# Table of work function and density of states near the Fermi level for films with (10-10) faces

For 8 films with (10-10) faces, the work function and density of states near the Fermi level below were calculated with r2SCAN using VASP. The crystal structures were relaxed beforehand with LDA.

| crystal | crystal structure | film | work function (eV) | DOS within 0.2 eV of the Fermi level (states/eV per atom) |
|---|---|---|---|---|
| MnPdGe(10-10) | P-62m | 16.0 Å | 4.45 | 0.34 |
| CuSn(10-10) | NiAs type | 14.1 Å | 4.48 | 0.39 |
| ScRuGe(10-10) | P-62m | 17.8 Å | 3.99 | 0.42 |
| Al5W(10-10) | P6_322 | 8.4 Å | 4.23 | 0.44 |
| YMgGa(10-10) | P-62m | 18.5 Å | 3.29 | 0.47 |
| TiO(10-10) | P-62m | 7.1 Å | 3.71 | 0.61 |
| Hf2CN(10-10) | P-3m1 | 5.4 Å | 3.59 | 0.67 |
| CoPd(10-10) | P-3m1 | 6.8 Å | 4.89 | 0.75 |

In this table, the work function does not follow the density of states near the Fermi level in any clear way. Of these crystals, CoPd(10-10) has the largest work function, at 4.89 eV, and YMgGa(10-10) the smallest work function, at 3.29 eV.